In this exercise we look at 10 crystals that contain gallium. Their effective hole mass and effective electron mass were calculated with optB88-vdW, using CP2K 2026.2, and are listed in the table. Before these calculations, the structures had been relaxed with another method, PBEsol. Unlike the other columns, the mean atomic mass is not calculated but taken from the formula.

| crystal | hole mass (mₑ) | mean atomic mass (u) | electron mass (mₑ) |
|---|---|---|---|
| AlGa2InAs4 (P-4m2) | 0.071 | 72.62 | 0.028 |
| GaAlAs2 (P-4m2) | 0.158 | 61.64 | 0.076 |
| GaBP2 (R3m) | 0.265 | 35.62 | 0.326 |
| LiGaTe2 (I-42d) | 0.316 | 82.97 | 0.199 |
| Li2AlGaTe4 (I-4) | 0.366 | 77.62 | 0.400 |
| Sc5GaN6 (P2/m) | 0.385 | 31.55 | 0.231 |
| YAlGa2N4 (R3m) | 0.670 | 38.92 | 0.327 |
| Al6GaBN8 (Pm) | 0.851 | 22.16 | 0.348 |
| Ga2O3 (R-3c) | 1.398 | 37.49 | 0.227 |
| LiGaO2 (P4_12_12) | 1.736 | 27.17 | 0.409 |

In most cases, a crystal with a larger effective hole mass also has a larger effective electron mass. Compare Ga2O3 with Li2AlGaTe4. The effective hole mass of Ga2O3 is larger (1.398 mₑ against 0.366 mₑ), while its effective electron mass is smaller (0.227 mₑ against 0.400 mₑ). Splitting the table, the 3 crystals that contain lithium give a mean effective electron mass of 0.336 mₑ and the remaining ones 0.223 mₑ.

Whether each of these crystals can be made is not shown by calculations of this kind, and a few of them exist only on paper.